The table lists band gaps for 16 crystals that contain oxygen, calculated with HSE06 in VASP. Geometries come from an earlier relaxation with PBEsol. The mean atomic mass column comes from the formula, not from the calculations.

| crystal | band gap (eV) | mean atomic mass (u) |
|---|---|---|
| Li2TiSiO5 (P4/nmm) | 5.2 | 19 |
| Ca2MgO3 (Immm) | 5.9 | 25 |
| NbVCr2O8 (Pmmm) | 0.0 | 31 |
| CaSc2ZrO6 (P2_1/c) | 4.9 | 32 |
| ZnNi2O4 (spinel) | 0.0 | 35 |
| BaCaTi2O6 (P4mm) | 3.2 | 37 |
| Li2TaNbO6 (R-3) | 4.3 | 38 |
| LaYSc2O6 (P4/mmm) | 4.0 | 41 |
| LuNbO4 (C2/c) | 5.1 | 55 |
| Ba4ZrHfTi2O12 (I4/mmm) | 3.8 | 55 |
| YTaO4 (P4/nbm) | 5.8 | 56 |
| MoSeO (P2_13) | 0.0 | 64 |
| AlTlCO (P6_3mc) | 0.5 | 65 |
| Ba3In2O6 (I4/mmm) | 2.3 | 67 |
| FeRuBi2O6 (C2/m) | 0.0 | 67 |
| LaLuO3 (Pnma) | 6.4 | 72 |

Band gap is almost the same for Ca2MgO3 and YTaO4, 5.9 eV and 5.8 eV, while mean atomic mass differs clearly: 25 u against 56 u. Sorting by band gap gives no clear trend in mean atomic mass.